## Maximum atomic spin moment and defect formation energy for point defects in crystals that contain gallium

For each of 10 point defects in crystals that contain gallium, the table gives maximum atomic spin moment and defect formation energy. These are PBEsol results obtained with GPAW.

| crystal | crystal structure | defect | max. spin moment of an atom (μB) | defect formation energy (eV) |
|---|---|---|---|---|
| GaFe2Co3 | P4/mmm | Ga-on-Fe antisite, cell of 24 atoms | 2.740 | -0.572 |
| MnGa4 | Im-3m | C interstitial, cell of 31 atoms | 0.921 | 2.741 |
| AlGaF6 | P4/mmm | Al vacancy, cell of 31 atoms | 0.333 | 17.476 |
| Ga2SeS | – | Ga vacancy (next to 1 Ga and 3 Se), sheet, cell of 35 atoms | 0.135 | 2.266 |
| GaInAg2Se4 | C2 | Se-on-In antisite, +2.4% biaxial strain in the (110) plane, cell of 32 atoms | 0.126 | 2.643 |
| AlGa5Se3S3 | – | Se-on-Ga antisite (next to 1 Al, 2 S and 1 Se), sheet, cell of 36 atoms | 0.109 | 2.028 |
| Al3GaP4 | P-43m | P interstitial, cell of 33 atoms | 0.107 | 3.167 |
| AlGaAg2S4 | I-4 | Ag-on-S antisite, cell of 32 atoms | 0.103 | 3.525 |
| Al3GaBiAs3 | R3m | Al vacancy (next to 1 As and 3 Bi), cell of 31 atoms | 0.081 | 0.755 |
| GaMo4S8 | F-43m | Mo vacancy, cell of 25 atoms | 0.000 | 2.995 |

Of the crystals listed, the Al vacancy in AlGaF6 has the highest defect formation energy and the Ga-on-Fe antisite in GaFe2Co3 the lowest. Maximum atomic spin moment and defect formation energy show no clear relation in this table.

The defects are neutral. Energies refer to atoms exchanged with the pure elements.